# Crystals of space group I-4m2 and their maximum zone-centre phonon frequency without LO shift, minimum direct gap and refractive index

The table below lists maximum zone-centre phonon frequency without LO shift, minimum direct gap and refractive index for 7 crystals of space group I-4m2, all calculated with r2SCAN in the unnamed plane-wave code.

| crystal | max. phonon at Γ, no LO shift (cm⁻¹) | minimum direct gap (eV) | long-wavelength refractive index |
|---|---|---|---|
| Al3As2P | 434.1 | 2.19 | 2.811 |
| Al3SbAs2 | 374.2 | 1.62 | 3.003 |
| Ti2SiGeO8 | 979.7 | 3.12 | 2.333 |
| Ga2InP3 | 364.3 | 1.62 | 3.092 |
| LuNbSiGeO8 | 1043.1 | 3.48 | 2.085 |
| TiSiO4 | 809.6 | 2.82 | 2.143 |
| HfTiO4 | 683.6 | 2.92 | 2.223 |

Crystals with a higher refractive index tend to have a lower maximum zone-centre phonon frequency without LO shift. Compared with TiSiO4, Ti2SiGeO8 has a higher refractive index, 2.333 against 2.143. Even so, its maximum zone-centre phonon frequency without LO shift of 979.7 cm⁻¹ is higher than that of TiSiO4, 809.6 cm⁻¹.